Here are mean nearest-neighbour distance, formation energy and density for 10 crystals that contain titanium. None of these are measured. They were calculated with PBEsol in VASP. Note on the mass column: it is taken from the formula, not from the calculations.

```
crystal,structure,mean nearest-neighbour distance (Å),formation energy (eV/atom),mean atomic mass (u),density (g/cm³)
Ti2ZnPt,P4/mmm,2.703,-0.54,89.0,9.769
Hf3TiNi4Si4,P-43m,2.438,-0.84,77.5,8.461
TiTa2NbSi4,Pmm2,2.624,-0.42,76.9,8.317
Ti2NiWSi4,Pm,2.399,-0.48,56.3,6.835
TiNbSi4,F222,2.534,-0.67,42.2,4.969
TiCoRuSi6,I4mm,2.395,-0.43,41.8,4.833
Ti3O,P312,2.090,-1.49,39.9,5.015
TiNbMo2O8,Immm,1.975,-2.44,38.4,5.804
TiNbO4,P2_1/c,1.987,-2.90,34.1,5.123
Ti6C5,C2/m,2.073,-0.93,31.6,4.833
```

- The formation energy ranges from -2.90 eV/atom for TiNbO4 to -0.42 eV/atom for TiTa2NbSi4.
- There is a tendency here. A higher formation energy mostly means a larger mean nearest-neighbour distance.
- TiCoRuSi6 and TiNbSi4 are one exception. The formation energy of TiCoRuSi6 is higher (-0.43 eV/atom against -0.67 eV/atom). But its mean nearest-neighbour distance is smaller (2.395 Å against 2.534 Å).
- 3 crystals here contain oxygen. Their mean formation energy is -2.28 eV/atom. For the others, it is -0.62 eV/atom.